Maximum gap near the Fermi level and outward shift of the neighbours for point defects in crystals that contain tellurium

This table holds maximum gap near the Fermi level and outward shift of the neighbours of 11 point defects in crystals that contain tellurium. None of it is measured. I calculated everything with r2SCAN in the unnamed plane-wave code.

| crystal | crystal structure | defect | max. gap near the Fermi level (eV) | mean outward shift of neighbours (Å) |
|---|---|---|---|---|
| Sn3Te2Se | P-3m1 | Te vacancy, cell of 23 atoms | 0.405 | -0.20 |
| CdAg2GeTe4 | I-4 | Cd-on-Ge antisite, cell of 32 atoms | 0.572 | 0.17 |
| ZnHg2Te3 | C2 | Zn-on-Te antisite (2-fold site), cell of 24 atoms | 0.694 | -0.02 |
| Bi3SbTe5Se | – | Se-on-Bi antisite (site 1 of 3), sheet, cell of 20 atoms | 0.711 | 0.04 |
| Zn5Te3S2 | R3m | Zn-on-Te antisite (site 3 of 3), cell of 30 atoms | 0.794 | -0.19 |
| In4Te5S | Cm | Te vacancy (site 2 of 3), cell of 29 atoms | 0.814 | 0.06 |
| MgZn4Te2Se3 | Cm | Zn-on-Te antisite (next to 4 Zn), cell of 30 atoms | 0.835 | -0.17 |
| Mo5Te2Se8 | – | Te-on-Se antisite (site 4 of 8), sheet, cell of 30 atoms | 1.438 | 0.01 |
| Zn4TeSe2S | I-42m | Se-on-S antisite, cell of 32 atoms | 1.882 | 0.09 |
| MgZn2Te3 | Imm2 | Mg vacancy, cell of 29 atoms | 2.065 | -0.18 |
| BeTeO4 | I-4 | O vacancy, cell of 29 atoms | 2.454 | 0.14 |

There is no obvious link between the maximum gap near the Fermi level and the outward shift of the neighbours in these data. The Cd-on-Ge antisite in CdAg2GeTe4 has the largest outward shift of the neighbours in the table, 0.17 Å. The Te vacancy in Sn3Te2Se has the smallest, -0.20 Å.